The table lists the band gap, volume per atom and lattice parameter c of 6 crystals of space group Pbcm, calculated with PBEsol in Quantum ESPRESSO 7.5. Mean atomic masses are taken from the chemical formula, not calculated.

| crystal | band gap (eV) | volume per atom (Å³) | c (Å) | mean atomic mass (u) |
|---|---|---|---|---|
| KTeCN | 2.540 | 24.7 | 7.920 | 48 |
| NaHO | 3.360 | 9.6 | 6.211 | 13 |
| KAsO2 | 3.595 | 17.8 | 5.425 | 37 |
| CsAsO2 | 3.726 | 22.1 | 5.625 | 60 |
| RbAsO2 | 3.777 | 19.7 | 5.523 | 48 |
| KCSN | 3.902 | 20.3 | 7.458 | 24 |

In the table, NaHO has the smallest volume per atom, 9.6 Å³, and KTeCN the largest, 24.7 Å³. Across the table, volume per atom and mean atomic mass largely rise together. KTeCN has a larger volume per atom than CsAsO2, 24.7 Å³ against 22.1 Å³, but a lower mean atomic mass, 48 u against 60 u. This runs against the trend. Within one group, the volume per atom rises with each heavier member of the series KAsO2 17.8 Å³, RbAsO2 19.7 Å³, CsAsO2 22.1 Å³.